**Calculated work function and density of states near the Fermi level of films with (0001) faces**

The work function and density of states near the Fermi level reported here for 18 films with (0001) faces are calculated values. They were obtained with GPAW, using PBE.

<table>
<tr><th>crystal</th><th>crystal structure</th><th>film</th><th>work function (eV)</th><th>DOS within 0.2 eV of the Fermi level (states/eV per atom)</th></tr>
<tr><td>Pd(0001)</td><td>hcp</td><td>4.6 Å</td><td>5.23</td><td>2.38</td></tr>
<tr><td>Lu(0001)</td><td>–</td><td>11 Å, Lu at the surface</td><td>3.37</td><td>2.34</td></tr>
<tr><td>Rh(0001)</td><td>hcp</td><td>13.2 Å</td><td>5.19</td><td>1.97</td></tr>
<tr><td>Ti(0001)</td><td>–</td><td>14 Å, Ti at the surface</td><td>4.40</td><td>1.52</td></tr>
<tr><td>Ru(0001)</td><td>hcp</td><td>4.2 Å</td><td>5.01</td><td>1.44</td></tr>
<tr><td>Fe3Ni2(0001)</td><td>R-3m</td><td>8.2 Å</td><td>3.82</td><td>1.39</td></tr>
<tr><td>Cs(0001)</td><td>hcp</td><td>17.6 Å</td><td>2.07</td><td>1.26</td></tr>
<tr><td>NiAg2(0001)</td><td>–</td><td>14 Å, Ni at the surface</td><td>4.74</td><td>1.18</td></tr>
<tr><td>Nb2Mn(0001)</td><td>–</td><td>11 Å, Nb at the surface</td><td>3.43</td><td>1.02</td></tr>
<tr><td>K(0001)</td><td>hcp</td><td>7.8 Å</td><td>2.46</td><td>0.77</td></tr>
<tr><td>Ta3Nb2Si10(0001)</td><td>–</td><td>11 Å, Nb at the surface</td><td>4.08</td><td>0.73</td></tr>
<tr><td>V2O3(0001)</td><td>R-3c</td><td>4.8 Å</td><td>3.24</td><td>0.65</td></tr>
<tr><td>NiRe3(0001)</td><td>–</td><td>9 Å, Ni at the surface</td><td>5.32</td><td>0.62</td></tr>
<tr><td>TaSi2(0001)</td><td>P6_222</td><td>19.8 Å</td><td>4.23</td><td>0.56</td></tr>
<tr><td>Cu3Sn(0001)</td><td>P6_3/mmc</td><td>4.3 Å</td><td>4.36</td><td>0.49</td></tr>
<tr><td>Mg3Cd(0001)</td><td>P6_3/mmc</td><td>5.1 Å</td><td>3.79</td><td>0.41</td></tr>
<tr><td>Al3Pd2(0001)</td><td>P-3m1</td><td>5.2 Å</td><td>4.45</td><td>0.37</td></tr>
<tr><td>Sn(0001)</td><td>P6_3/mmc</td><td>11.6 Å, H-capped</td><td>4.39</td><td>0.03</td></tr>
</table>

When the crystals are compared by work function, no consistent trend in the density of states near the Fermi level is observed. The density of states near the Fermi level ranges from 0.03 states/eV per atom for Sn(0001) to 2.38 states/eV per atom for Pd(0001). For Ti(0001) and Al3Pd2(0001), nearly identical work functions (4.40 eV vs 4.45 eV) are accompanied by distinctly different densities of states near the Fermi level (1.52 states/eV per atom vs 0.37 states/eV per atom).